**Minimum direct gaps across crystals that contain potassium**

Here are 11 crystals that contain potassium. We calculated their minimum direct gaps with MS2, using VASP. The geometries here were relaxed with r2SCAN first. These calculations used them as they were. Don't count the mean atomic mass as a result. It comes from the formula alone.

```
crystal,structure,mean atomic mass (u),minimum direct gap (eV)
KNaBeF4,P6_3,21.0,6.8
KAlMo2O8,P-3m1,32.2,4.1
K2P4S7,C2/c,32.8,2.1
Rb2KAsF6,Fm-3m,39.9,4.8
K2As4S7,C2/c,46.3,2.2
K4CdP2,R-3m,47.2,1.2
KSn2BiO6,P4/mmm,58.1,3.1
K2Sb4S7,C2/c,60.7,1.9
KHf2BiO6,P4/mmm,70.1,3.0
K2Bi4S7,C2/c,87.6,1.7
K2TeI6,Fm-3m,107.5,1.7
```

- For the minimum direct gap, the two ends are KNaBeF4 at 6.8 eV and K4CdP2 at 1.2 eV.
- Put the minimum direct gap next to the mean atomic mass. Mostly, when one goes up, the other goes down.
- The trend isn't perfect. Compare KSn2BiO6 with K2P4S7. Minimum direct gap: 3.1 eV and 2.1 eV. Mean atomic mass: 58.1 u and 32.8 u. So KSn2BiO6 has the larger minimum direct gap, but its mean atomic mass is higher.
- Here's another one. KHf2BiO6 has the larger minimum direct gap, 3.0 eV against 1.2 eV for K4CdP2. But its mean atomic mass is higher: 70.1 u against 47.2 u.
- Follow one element down its group: K2P4S7 2.1 eV, K2As4S7 2.2 eV, K2Sb4S7 1.9 eV, K2Bi4S7 1.7 eV. The minimum direct gap neither rises nor falls the whole way.
- Mean minimum direct gap: 2.0 eV for the 4 crystals that contain sulfur, 3.5 eV for the others.